### Table of effective hole mass and minimum direct gap for crystals of space group P4/mmm

The following table covers 14 crystals of space group P4/mmm and gives their effective hole mass and minimum direct gap as calculated with r2SCAN+rVV10 in VASP.

\begin{tabular}{lrr}
\hline
crystal & hole mass (mₑ) & minimum direct gap (eV) \\
\hline
NaYSn2O6 & 1.6 & 3.325 \\
Na2CaH2Cl2 & 1.2 & 3.139 \\
NaScSn2O6 & 1.5 & 2.864 \\
Ca2SO & 0.8 & 2.720 \\
Ag2ClF & 0.6 & 2.665 \\
SrMgO2 & 1.1 & 2.610 \\
SrMgS2 & 0.5 & 2.251 \\
TiSnPb2O6 & 0.5 & 2.166 \\
ZrTiPb2O6 & 0.5 & 2.019 \\
HfTiPb2O6 & 0.5 & 1.976 \\
Ba2TiPbO6 & 1.3 & 1.650 \\
SrMgSe2 & 0.4 & 1.544 \\
LuMgNO & 0.3 & 1.272 \\
SrMgTe2 & 0.3 & 0.994 \\
\hline
\end{tabular}

Splitting the table, the 3 crystals that contain sodium give a mean effective hole mass of 1.4 mₑ, the remaining ones 0.6 mₑ. In general, where the minimum direct gap is larger, the effective hole mass is larger too. Compare Ag2ClF and Ba2TiPbO6. The minimum direct gap of Ag2ClF is larger, 2.665 eV against 1.650 eV, yet its effective hole mass of 0.6 mₑ is smaller than the 1.3 mₑ of Ba2TiPbO6.